# Computed formation energy, volume per atom and density, crystals of space group P6_3/mmc

The table below lists the formation energy, volume per atom and density of 7 crystals of space group P6_3/mmc, which I calculated with PET-OMat-S in UPET. I did not calculate the mean atomic mass. It is fixed by the formula of each crystal.

\begin{tabular}{lrrrr}
\hline
crystal & formation energy (eV/atom) & volume per atom (Å³) & mean atomic mass (u) & density (g/cm³) \\
\hline
Be2Ru & -0.339 & 9.6 & 39.7 & 6.90 \\
TiCr2 & -0.093 & 13.4 & 50.6 & 6.28 \\
Ag2B3 & 0.826 & 11.8 & 49.6 & 6.96 \\
TiMnSb & -0.214 & 16.9 & 74.9 & 7.34 \\
Ni2Si & -0.500 & 10.9 & 48.5 & 7.36 \\
NbMoN2 & -0.792 & 10.6 & 54.2 & 8.52 \\
InNiAu & 0.016 & 17.1 & 123.5 & 11.96 \\
\hline
\end{tabular}

On the whole, the mean atomic mass is higher where the volume per atom is larger. An exception is Ag2B3: its volume per atom is larger than that of NbMoN2 (11.8 Å³ against 10.6 Å³), yet its mean atomic mass is lower (49.6 u against 54.2 u). For TiMnSb I get a volume per atom of 16.9 Å³ and for InNiAu one of 17.1 Å³, so nearly the same. Their mean atomic masses, 74.9 u and 123.5 u, are clearly apart.